## Survey of minimum optical phonon frequency and maximum zone-centre phonon frequency without LO shift across crystals that contain gallium

The following 11 crystals that contain gallium were calculated with PET-OMAD-S. The program was UPET. The table shows their minimum optical phonon frequency and maximum zone-centre phonon frequency without LO shift. The mean atomic mass depends only on the formula. It is therefore not an outcome of the calculations.

| crystal | structure | mean atomic mass (u) | min. optical phonon at Γ (cm⁻¹) | max. phonon at Γ, no LO shift (cm⁻¹) |
|---|---|---|---|---|
| Ga4InBN6 | Cm | 41 | -309 | 940 |
| GaInB2As4 | P4/mmm | 63 | -245 | 283 |
| GaCd3N | Pm-3m | 84 | 16 | 381 |
| GaInTeS | Pmn2_1 | 86 | 37 | 290 |
| GaInSbAs | R3m | 95 | 40 | 234 |
| Zn4GaHgOs2 | R-3m | 114 | 40 | 203 |
| GaInSbAs | Pmm2 | 95 | 50 | 219 |
| Al2GaAs3 | Cc | 58 | 60 | 349 |
| Sc2AlGa | P4/mmm | 47 | 61 | 337 |
| Sc3Ga2N5 | I4/mmm | 34 | 85 | 691 |
| AlGaPN | Pmc2_1 | 35 | 102 | 682 |

The maximum zone-centre phonon frequency without LO shift and the mean atomic mass tend to move in opposite directions. Where the maximum zone-centre phonon frequency without LO shift is higher, the mean atomic mass is mostly lower. Not every pair follows this. GaCd3N has a maximum zone-centre phonon frequency without LO shift of 381 cm⁻¹, and Sc2AlGa one of 337 cm⁻¹. The mean atomic mass of GaCd3N is higher, however, at 84 u compared with 47 u. The 4 crystals that contain nitrogen have a mean maximum zone-centre phonon frequency without LO shift of 674 cm⁻¹. For the others, the mean is 274 cm⁻¹.

Negative values in this phonon table should be read as imaginary frequencies. Where such a frequency appears, the structure is not stable in the form given.